### Lattice parameter a and lattice parameter b across crystals of space group Amm2 that contain arsenic

For 11 crystals of space group Amm2 that contain arsenic, the table gives the lattice parameter a and lattice parameter b as r2SCAN+D3(BJ)-ATM calculations in the unnamed plane-wave code yield them.

| crystal | a (Å) | b (Å) |
|---|---|---|
| In4SbAs2P | 4.34 | 8.7096 |
| GaIn3BiAs3 | 4.33 | 8.7005 |
| Ga3InSb3As | 4.32 | 8.6505 |
| GaIn3SbAs3 | 4.31 | 8.6277 |
| GaIn3As3P | 4.19 | 8.3831 |
| AlGa2InAs4 | 4.07 | 8.1396 |
| Al4SbAs2P | 4.05 | 8.1177 |
| Ga4SbAs2P | 4.04 | 8.0883 |
| GaAl3As4 | 4.00 | 7.9990 |
| Ga3InAsP3 | 3.95 | 7.9223 |
| Ga3InAsN3 | 3.44 | 7.0000 |

Sorting the crystals by lattice parameter b gives exactly the same order as sorting them by lattice parameter a, without exception. The lattice parameter a ranges from 3.44 Å for Ga3InAsN3 to 4.34 Å for In4SbAs2P.